# Calculated electron affinity, minimum direct gap and ionisation energy of films that contain oxygen

Listed below are 7 films that contain oxygen together with their electron affinity, minimum direct gap and ionisation energy, as calculated with vdW-DF3-opt1 in Quantum ESPRESSO. All structures were first relaxed with HSE06 and then used as they were.

```
crystal,crystal structure,film,electron affinity (eV),minimum direct gap (eV),ionisation energy (eV)
Bi2SO2(001),Pnnm,5.7 Å,4.941,0.168,5.10
Zn2GaNO2(100),Cmc2_1,14.4 Å,4.544,1.263,5.81
Pb3O4(100),Pbam,17.0 Å,4.882,1.597,6.22
InBiO3(11-20),R3c,11.7 Å,3.902,2.540,6.33
MgTiO3(11-20),R3c,7.6 Å,4.038,3.206,7.18
HfGeO4(101),I4_1/a,4.4 Å,3.715,3.576,7.18
TiO2(110),Pbcn,10.5 Å,4.764,2.730,7.45
```

In this set, no crystal exceeds Bi2SO2(001) in electron affinity (4.941 eV), and none falls below HfGeO4(101) (3.715 eV). The minimum direct gap and the electron affinity broadly run against each other: where the minimum direct gap is larger, the electron affinity is usually smaller. A counterexample is provided by Pb3O4(100) and Zn2GaNO2(100). With a minimum direct gap of 1.597 eV, Pb3O4(100) lies above Zn2GaNO2(100) at 1.263 eV, but its electron affinity, at 4.882 eV, is larger than the 4.544 eV found for Zn2GaNO2(100).